### Maximum zone-centre phonon frequency without LO shift, longitudinal speed of sound, elastic constant C13 and formation energy for a set of crystals of space group P-3m1

I calculated the maximum zone-centre phonon frequency without LO shift, longitudinal speed of sound, elastic constant C13 and formation energy of 20 crystals of space group P-3m1 with MACE-MPA-0 in MACE, and the results are in the table below.

| crystal | max. phonon at Γ, no LO shift (cm⁻¹) | longitudinal speed of sound (km/s) | C13 (GPa) | formation energy (eV/atom) |
|---|---|---|---|---|
| Hf2GeO6 | 594 | 6.191 | 192.71 | −2.827 |
| Zr2VN3 | 471 | 7.500 | 168.01 | −1.450 |
| Hf3CN2 | 510 | 6.047 | 166.67 | −1.591 |
| VWAs2 | 269 | 5.891 | 161.30 | −0.164 |
| ZrTa2SiC2 | 498 | 5.461 | 146.98 | −0.584 |
| Ta2NbSiC2 | 501 | 5.002 | 140.88 | −0.452 |
| HfTi2C3 | 644 | 8.062 | 140.65 | −0.881 |
| VMnP2 | 393 | 7.236 | 132.11 | −0.661 |
| Zr3HfCr2N6 | 456 | 6.667 | 129.66 | −1.003 |
| MnFe2Ni9 | 285 | 6.306 | 116.68 | −0.103 |
| Lu2O3 | 508 | 4.789 | 107.49 | −3.774 |
| LuScIn2O6 | 591 | 5.871 | 101.69 | −2.647 |
| CdCu2SnO4 | 642 | 4.761 | 83.01 | −0.964 |
| GeSn2S3 | 237 | 4.439 | 54.40 | −0.325 |
| NiAuBi2 | 161 | 3.029 | 52.74 | −0.071 |
| Sc3Sb2S | 230 | 4.945 | 52.70 | −1.203 |
| CdPb2S3 | 262 | 3.454 | 44.49 | −0.523 |
| Y3C2I | 464 | 4.994 | 34.10 | −0.712 |
| Pb6Te5Se | 148 | 2.916 | 30.32 | −0.452 |
| Sr2CaTe3 | 189 | 3.728 | 22.93 | −1.735 |

- HfTi2C3 has the highest longitudinal speed of sound in the table, 8.062 km/s, and Pb6Te5Se the lowest, 2.916 km/s.
- As a rule, a higher longitudinal speed of sound goes with a higher elastic constant C13 in this table, with some exceptions.
- HfTi2C3 and Hf2GeO6 go against this. The longitudinal speed of sound of HfTi2C3 is higher (8.062 km/s against 6.191 km/s), but its elastic constant C13 is lower than that of Hf2GeO6 (140.65 GPa against 192.71 GPa).
- The 3 crystals that contain vanadium have a mean longitudinal speed of sound of 6.876 km/s, the others one of 5.098 km/s.
- Compare Ta2NbSiC2 and Y3C2I. Their longitudinal speeds of sound are 5.002 km/s and 4.994 km/s, nearly equal, but their elastic constants C13 are 140.88 GPa and 34.10 GPa.